Here we have calculated the density of states near the Fermi level and mean nearest-neighbour distance for 6 crystals of space group R3m, using r2SCAN as the method and the unnamed code as the program, and collected the results in a table. The mean atomic mass in the table is not a result of the calculations. It follows directly from the chemical formula.

```json
[
  {"crystal": "Ti2Si3Sn2C3", "mean atomic mass (u)": 45.3, "DOS within 0.2 eV of the Fermi level (states/eV per atom)": 0.390, "mean nearest-neighbour distance (Å)": 2.14},
  {"crystal": "KLiBi2O6", "mean atomic mass (u)": 56.0, "DOS within 0.2 eV of the Fermi level (states/eV per atom)": 1.077, "mean nearest-neighbour distance (Å)": 2.14},
  {"crystal": "Ga2SbP", "mean atomic mass (u)": 73.0, "DOS within 0.2 eV of the Fermi level (states/eV per atom)": 0.016, "mean nearest-neighbour distance (Å)": 2.44},
  {"crystal": "HfNb2VC4", "mean atomic mass (u)": 57.9, "DOS within 0.2 eV of the Fermi level (states/eV per atom)": 0.396, "mean nearest-neighbour distance (Å)": 2.20},
  {"crystal": "InAuTe2", "mean atomic mass (u)": 141.7, "DOS within 0.2 eV of the Fermi level (states/eV per atom)": 0.213, "mean nearest-neighbour distance (Å)": 2.75},
  {"crystal": "In2Au2SnSb", "mean atomic mass (u)": 144.0, "DOS within 0.2 eV of the Fermi level (states/eV per atom)": 0.306, "mean nearest-neighbour distance (Å)": 2.86}
]
```

Reading down the column, we find that the density of states near the Fermi level is highest for KLiBi2O6, at 1.077 states/eV per atom, and lowest for Ga2SbP, at 0.016 states/eV per atom. In most cases, the crystal with the larger mean nearest-neighbour distance of a pair is also the one whose density of states near the Fermi level is lower, so one property tends to fall as the other rises. An exception can be found in In2Au2SnSb and Ga2SbP. With 2.86 Å, In2Au2SnSb has a larger mean nearest-neighbour distance than Ga2SbP with 2.44 Å, yet its density of states near the Fermi level (0.306 states/eV per atom) is higher than the density of states near the Fermi level of Ga2SbP (0.016 states/eV per atom).